This table gives lattice parameter c, mean nearest-neighbour distance and lattice parameter b for 8 crystals of space group Amm2 that contain sulfur, all values calculated with HSE06 in VASP.

| crystal | c (Å) | mean nearest-neighbour distance (Å) | b (Å) |
|---|---|---|---|
| ZnCd3Te3S | 12.59 | 2.6565 | 8.955 |
| ZnHg3TeSe2S | 12.28 | 2.5934 | 8.651 |
| ZnCd3TeSe2S | 12.16 | 2.5841 | 8.617 |
| ZnCd3Se3S | 11.98 | 2.5400 | 8.467 |
| Mg3ZnTeSe2S | 11.87 | 2.5339 | 8.431 |
| CdCu2SnSe2S2 | 11.19 | 2.4118 | 8.126 |
| Mg4GaInAg2S8 | 11.00 | 2.4109 | 8.159 |
| HfCd2Cu4SnS8 | 10.86 | 2.3777 | 7.958 |

Of the crystals listed, ZnCd3Te3S has the largest lattice parameter c (12.59 Å) and HfCd2Cu4SnS8 the smallest lattice parameter c (10.86 Å). The ranking by mean nearest-neighbour distance and the ranking by lattice parameter c are identical. The mean lattice parameter c is 12.18 Å for the 5 crystals that contain zinc and 11.02 Å for the remainder.